## Sheets that contain selenium: band gap and mean nearest-neighbour distance

This table lists 10 sheets that contain selenium. For each one it gives the band gap and mean nearest-neighbour distance. All values were calculated with LDA in CP2K 2026.2.

```
crystal               form  band gap (eV)  mean nearest-neighbour distance (Å)
Ga6TeSe2S3    single layer            1.9                               2.3976
Al2SeS            3 layers            1.4                               2.3622
In4TeSeS2     single layer            1.3                               2.5605
Ga6Te3Se2S    single layer            1.1                               2.4590
MoSe2             5 layers            0.8                               2.5103
Bi2As2Te5Se   single layer            0.6                               2.7972
Bi2Se2S           2 layers            0.5                               2.8524
GeSnBiSb3Se8  single layer            0.0                               2.7535
Sc2GeSe4      single layer            0.0                               2.5922
GeSnBi4Se8    single layer            0.0                               2.7999
```

The mean nearest-neighbour distance runs from 2.3622 Å for Al2SeS up to 2.8524 Å for Bi2Se2S. The band gap and the mean nearest-neighbour distance mostly pull in opposite directions. The crystals with the larger band gap tend to have the smaller mean nearest-neighbour distance. But look at Bi2As2Te5Se and Sc2GeSe4. Bi2As2Te5Se has the larger band gap, 0.6 eV against 0.0 eV. Yet its mean nearest-neighbour distance is larger: 2.7972 Å against 2.5922 Å.